### Computed density of states near the Fermi level and formation energy for crystals that contain nickel

For this numerical experiment the density of states near the Fermi level and formation energy of 8 crystals that contain nickel were calculated with r2SCAN, using VASP 6.6.1, and the results are collected in the following table.

```
crystal,structure,DOS within 0.2 eV of the Fermi level (states/eV per atom),formation energy (eV/atom)
Al3Ni2Rh,P4/mmm,0.36,-0.84
SrZrNi2Sb2,R3m,0.18,-0.77
Ni2PdSi6,I4/mmm,0.29,-0.27
In2Ni,antifluorite,0.43,-0.19
Ni3Sn,P6_3/mmc,0.57,-0.14
Ni3Sn3Bi,Cm,0.43,-0.11
Ni3Au3Sn2,R-3m,0.45,-0.01
Co3Ni3Ir,R3m,1.07,0.06
```

At the upper end of the density of states near the Fermi level values stands Co3Ni3Ir with 1.07 states/eV per atom, and at the lower end stands SrZrNi2Sb2 with 0.18 states/eV per atom. On the whole, the formation energy is higher where the density of states near the Fermi level is higher, even if not every pair of crystals follows this pattern. Not all crystals follow the trend, as Al3Ni2Rh and SrZrNi2Sb2 show. The density of states near the Fermi level is higher for Al3Ni2Rh (0.36 states/eV per atom versus 0.18 states/eV per atom), but the formation energy of Al3Ni2Rh, -0.84 eV/atom, is lower than that of SrZrNi2Sb2, -0.77 eV/atom.